**Data on crystals of space group P6_3/mmc: density and volume per atom**

Listed here are 8 crystals of space group P6_3/mmc together with their density and volume per atom, which were computed with PBEsol using the unnamed code. The mean atomic mass needs no calculation of the crystal and is obtained from the formula alone.

| crystal | density (g/cm³) | mean atomic mass (u) | volume per atom (Å³) |
|---|---|---|---|
| Be2Re | 11.7 | 68 | 9.7 |
| ZrPt3 | 17.6 | 169 | 16.0 |
| Ag | 10.7 | 108 | 16.7 |
| NaCl | 1.8 | 29 | 26.9 |
| Cd | 8.9 | 112 | 20.9 |
| Mg | 1.8 | 24 | 22.6 |
| In2Sb | 7.4 | 117 | 26.2 |
| Sr | 2.8 | 88 | 52.1 |

The volume per atom ranges from 9.7 Å³ for Be2Re up to 52.1 Å³ for Sr. The density and the volume per atom tend to move in opposite directions: where the density is higher, the volume per atom is mostly smaller. Sr and Mg go against this: Sr has the higher density of the two (2.8 g/cm³ against 1.8 g/cm³), yet its volume per atom is larger (52.1 Å³ against 22.6 Å³). With a mean atomic mass of 88 u, against 24 u for Mg, Sr ends up denser even though each of its atoms occupies more volume. Density equals mean atomic mass divided by volume per atom, and here the mass wins.